Density of states near the Fermi level and defect formation energy calculated for point defects in crystals that contain tantalum

For 6 point defects in crystals that contain tantalum, the density of states near the Fermi level and defect formation energy are given in the following table. The values were obtained from calculations with PBEsol in ABINIT 10.8.3.

| crystal | crystal structure | defect | DOS within 0.4 eV of the Fermi level (states/eV per atom) | defect formation energy (eV) |
|---|---|---|---|---|
| TaC | NiAs type | O interstitial, cell of 37 atoms | 0.394 | −0.2 |
| TaNbAl6 | C2/m | Al vacancy (next to 8 Al, 1 Nb and 3 Ta), cell of 23 atoms | 0.380 | 2.8 |
| Ta3NbSi4C8 | I-4m2 | Si vacancy, cell of 31 atoms | 0.359 | 2.3 |
| ScTaC2 | R-3m | Ta vacancy, cell of 27 atoms | 0.336 | 9.7 |
| TaNb3O8 | Cmmm | O vacancy (site 2 of 3), cell of 23 atoms | 0.290 | 5.7 |
| TiTaB4 | P6/mmm | Ti vacancy, cell of 23 atoms | 0.158 | 4.0 |

The lowest density of states near the Fermi level in this set, 0.158 states/eV per atom, belongs to the Ti vacancy in TiTaB4, and the highest density of states near the Fermi level, 0.394 states/eV per atom, belongs to the O interstitial in TaC. As a rule, crystals with a higher density of states near the Fermi level are seen to have a lower defect formation energy, although there are exceptions.

The trend does not hold everywhere. Compared with the Ti vacancy in TiTaB4, the Ta vacancy in ScTaC2 has a higher density of states near the Fermi level (0.336 states/eV per atom against 0.158 states/eV per atom), but its defect formation energy is higher (9.7 eV against 4.0 eV). For the 3 crystals that contain carbon, the density of states near the Fermi level averages 0.363 states/eV per atom. The remaining crystals average 0.276 states/eV per atom. Here the defects carry no charge. Atoms are taken from or given to the pure elements when the energies are calculated.